Here we turn to 11 crystals that contain phosphorus. Their formation energy and volume per atom, as listed in the table, come from calculations with PET-OMAD-S performed in UPET. Unlike the other columns, the mean atomic mass requires no calculation, since it is fixed by the formula. Calculations of this kind do not show whether all of these crystals can be made. Some of them exist only on paper.

| crystal | structure | formation energy (eV/atom) | mean atomic mass (u) | volume per atom (Å³) |
|---|---|---|---|---|
| Ga2In4Sb2AsP3 | Cm | -0.1602 | 84.2 | 26.6 |
| Li3PSe4 | I-42m | -0.7459 | 46.0 | 22.4 |
| In2PN | Cm | 0.0328 | 68.7 | 20.0 |
| B4As3P | Cm | -0.1045 | 37.4 | 13.1 |
| Ga3AsP2 | P-3m1 | -0.0654 | 57.7 | 17.2 |
| Ta2PN2Cl | Pc | -0.8572 | 76.1 | 14.0 |
| Ga2In2SbP3 | Cmm2 | -0.1903 | 73.0 | 24.7 |
| Nb2PC | P6_3/mmc | -0.8829 | 57.2 | 13.3 |
| Ga3PN2 | P3m1 | -0.3247 | 44.7 | 13.9 |
| TiPN3 | Amm2 | -0.9659 | 24.2 | 12.7 |
| Al3Ga6InSb2P12 | C2 | -0.2397 | 51.2 | 21.5 |

Within this set, Ga2In4Sb2AsP3 shows the largest volume per atom and TiPN3 the smallest. A larger volume per atom generally goes along with a higher mean atomic mass in this table. Counter to this trend, the volume per atom of Li3PSe4 (22.4 Å³) is larger than that of Ta2PN2Cl (14.0 Å³), and yet the mean atomic mass of Li3PSe4 (46.0 u) is lower than that of Ta2PN2Cl (76.1 u). A close match in volume per atom does not guarantee a similar mean atomic mass. For Ta2PN2Cl and Ga3PN2, the volume per atom is 14.0 Å³ and 13.9 Å³, whereas the mean atomic mass is 76.1 u and 44.7 u. A mean volume per atom of 24.3 Å³ holds for the 3 crystals that contain antimony, and one of 15.8 Å³ for all other entries.